Calculated distance to the site's neighbours and change in volume per atom of point defects in crystals that contain arsenic

The table lists distance to the site's neighbours and change in volume per atom for 12 point defects in crystals that contain arsenic, calculated with PBEsol in the unnamed code.

| crystal | crystal structure | defect | mean distance to neighbours (Å) | change in volume (%) |
|---|---|---|---|---|
| Ga2In2AsN3 | R3m | Mg-doped, cell of 32 atoms | 2.1048 | -1.7 |
| Ga2AsP | Cm | 12.5% O, +2% biaxial strain in the (010) plane | 2.1610 | -1.2 |
| Ga5InBAs7 | R3m | Cd-doped, cell of 56 atoms | 2.5610 | -0.4 |
| Cu3AsS4 | I-42m | Ge-doped, cell of 32 atoms | 2.2587 | -0.4 |
| AlAs | zinc blende | Fe-doped, cell of 54 atoms | 2.4022 | -0.2 |
| Ga6Sb3As2P | Cm | Sn-doped, cell of 24 atoms | 2.5974 | -0.1 |
| Al3AsN2 | I-4m2 | 11.1% Se, −0.75% biaxial strain in the (001) plane | 2.4010 | 0.0 |
| Ga2In5As7 | R3m | Ge-doped, cell of 42 atoms | 2.5574 | 0.5 |
| GaAlAs2 | P3m1 | Cd-doped, cell of 48 atoms | 2.5682 | 0.7 |
| GaAs | zinc blende | Ta-doped, cell of 32 atoms | 2.4976 | 1.2 |
| GaIn2AsP2 | Cm | Pb-doped, cell of 36 atoms | 2.7013 | 1.4 |
| Cd3As2 | P4_2/nmc | Te-doped, cell of 40 atoms | 2.9980 | 1.8 |

As distance to the site's neighbours rises, change in volume per atom mostly rises too. Compare Sn-doped Ga6Sb3As2P with Ta-doped GaAs. With 2.5974 Å, Sn-doped Ga6Sb3As2P has the larger distance to the site's neighbours (against 2.4976 Å), yet its change in volume per atom of -0.1 % is smaller than the 1.2 % of Ta-doped GaAs. The largest distance to the site's neighbours belongs to Te-doped Cd3As2 (2.9980 Å), the smallest to Mg-doped Ga2In2AsN3 (2.1048 Å).